Below you will find 16 point defects in crystals that contain silicon, each with its gap between filled and empty levels and maximum atomic spin moment as calculated in VASP 6.6.1 with r2SCAN.

```
crystal    crystal structure                                      defect  gap between filled and empty levels (eV)  max. spin moment of an atom (μB)
ZrSiO4                I4_1/a                  Ga-doped, cell of 60 atoms                                     0.000                             0.071
ZrSiC2                  P3m1                   V-doped, cell of 32 atoms                                     0.000                             0.112
TiSiC2                  P3m1                  Nb-doped, cell of 36 atoms                                     0.000                             0.137
RuSi                   P2_13                                    12.5% Ir                                     0.000                             0.155
ZrSi4GeN8                I-4  N vacancy (next to 2 Si), cell of 27 atoms                                     0.588                             0.157
Si2N2O                Cmc2_1                  Sb-doped, cell of 30 atoms                                     1.006                             0.229
Sc2Si2O7                C2/m                                    16.7% Pb                                     0.498                             0.266
Si3N4                  Fd-3m                                     3.12% C                                     0.000                             0.282
Si2GeO6                   C2                  Bi-doped, cell of 36 atoms                                     0.857                             0.308
YScSiO5                   C2            Y interstitial, cell of 33 atoms                                     0.311                             0.554
MgZnSiO4                  Cm                  Ga-doped, cell of 28 atoms                                     0.182                             0.653
Si3Ge3N8                  Cc  Si vacancy (site 1 of 3), cell of 27 atoms                                     0.000                             0.718
ZrHfSi2O8              I-4m2  Si vacancy (site 2 of 2), cell of 35 atoms                                     0.079                             0.759
SiGe                    C2/m                  Co-doped, cell of 32 atoms                                     0.000                             0.943
Si7Sn                  I-42m                  Co-doped, cell of 32 atoms                                     0.000                             1.030
HfSiO4              I4_1/amd                  Mn-doped, cell of 36 atoms                                     0.000                             3.548
```

Mn-doped HfSiO4 has the largest maximum atomic spin moment in the table, at 3.548 μB. The smallest maximum atomic spin moment belongs to Ga-doped ZrSiO4, at 0.071 μB. If you sort the crystals by gap between filled and empty levels, the maximum atomic spin moment jumps around without any clear trend.